For 9 crystals that contain phosphorus I computed the mean nearest-neighbour distance, maximum zone-centre phonon frequency without LO shift and minimum optical phonon frequency with PET-OMAD-S in UPET 0.3.1. The table gives the results.

```
crystal           mean nearest-neighbour distance (Å)  max. phonon at Γ, no LO shift (cm⁻¹)  min. optical phonon at Γ (cm⁻¹)
V2WP3 (P-62c)                                   2.385                                 457.3                              160
B5SbAsP3 (R3m)                                  1.997                                 774.1                               82
AlGa2P3 (P3m1)                                  2.357                                 431.8                               69
Y3ZnTlP4 (P-43m)                                2.616                                 299.4                               55
Al2InBP4 (P3m1)                                 2.249                                 675.3                               49
In4BiP3 (I-42m)                                 2.592                                 316.4                               45
Ag6AsPS8 (Pm)                                   2.268                                 497.5                               28
Y2GaP3 (P-6m2)                                  2.710                                 292.4                               28
Nb2SbPO10 (Pm)                                  1.788                                1012.2                             -223
```

Broadly, the mean nearest-neighbour distance falls as the maximum zone-centre phonon frequency without LO shift rises across the table, though not in every case. V2WP3 and AlGa2P3 go against this. V2WP3 has the higher maximum zone-centre phonon frequency without LO shift of the two (457.3 cm⁻¹ against 431.8 cm⁻¹), but its mean nearest-neighbour distance of 2.385 Å is larger than the 2.357 Å of AlGa2P3. Y2GaP3 has the largest mean nearest-neighbour distance in the table (2.710 Å), and Nb2SbPO10 has the smallest mean nearest-neighbour distance (1.788 Å).

I list imaginary phonon frequencies as negative numbers in the table. Any such value means the structure is not stable as given.